## Distance to the site's neighbours and maximum atomic spin moment in antimony-doped crystals that contain sulfur

Listed here are 8 antimony-doped crystals that contain sulfur with their distance to the site's neighbours and maximum atomic spin moment, as calculated with PBE+D3(BJ) in the unnamed plane-wave code.

| crystal | crystal structure | defect | mean distance to neighbours (Å) | max. spin moment of an atom (μB) |
|---|---|---|---|---|
| WMo3Se3S5 | Cm | Sb-doped, cell of 24 atoms | 2.606 | 0.178 |
| Ti2VSe2S4 | P3m1 | Sb-doped, cell of 36 atoms | 2.869 | 0.963 |
| VWSe2S2 | P3m1 | Sb-doped, cell of 24 atoms | 2.624 | 0.619 |
| VMoS4 | P-6m2 | Sb-doped, cell of 24 atoms | 2.791 | 0.492 |
| AlS | P6_3mc | Sb-doped, cell of 48 atoms | 2.602 | 0.193 |
| VSnS4 | P2/m | Sb-doped, cell of 24 atoms | 2.566 | 0.850 |
| VWS4 | P-6m2 | Sb-doped, cell of 24 atoms | 2.544 | 0.604 |
| La4Te3S3 | R3m | Sb-doped, cell of 30 atoms | 3.190 | 0.358 |

In this table the maximum atomic spin moment and the distance to the site's neighbours show no clear relation. The 5 crystals that contain vanadium have a mean maximum atomic spin moment of 0.706 μB. The others average 0.243 μB.